A look at bulk modulus and volume per atom in crystals of space group P-3m1

For 10 crystals of space group P-3m1, we calculated the bulk modulus and volume per atom. The calculations used PBEsol and were carried out in Quantum ESPRESSO. Unlike the other columns, the mean atomic mass is not a calculated value. It is read off the formula.

```
crystal,bulk modulus (GPa),mean atomic mass (u),volume per atom (Å³)
Y3Zn2Tl,68,100.31,23.32
SrCa2Te3,39,91.76,32.73
Ba2SrHg3,30,160.67,32.90
GaTlAg2O4,124,69.23,13.81
BaPb2As2,37,140.31,31.70
SrCd2As2,53,92.46,25.09
Y3Mg2Tl,52,86.62,26.14
AlIn2Ni3,148,72.12,13.95
Al3NiRu2,205,56.96,12.67
SrIn2H2,40,63.86,18.71
```

The volume per atom is largest for Ba2SrHg3 (32.90 Å³) and smallest for Al3NiRu2 (12.67 Å³). The bulk modulus and the volume per atom mostly pull in opposite directions. A higher bulk modulus usually comes with a smaller volume per atom.

Compare SrCd2As2 with SrIn2H2. The bulk modulus is 53 GPa for SrCd2As2 and 40 GPa for SrIn2H2. The volume per atom is 25.09 Å³ for SrCd2As2 and 18.71 Å³ for SrIn2H2. So SrCd2As2 has the higher bulk modulus but the larger volume per atom. The mean volume per atom comes to 27.36 Å³ for the 4 crystals that contain strontium. It comes to 20.27 Å³ for all the others.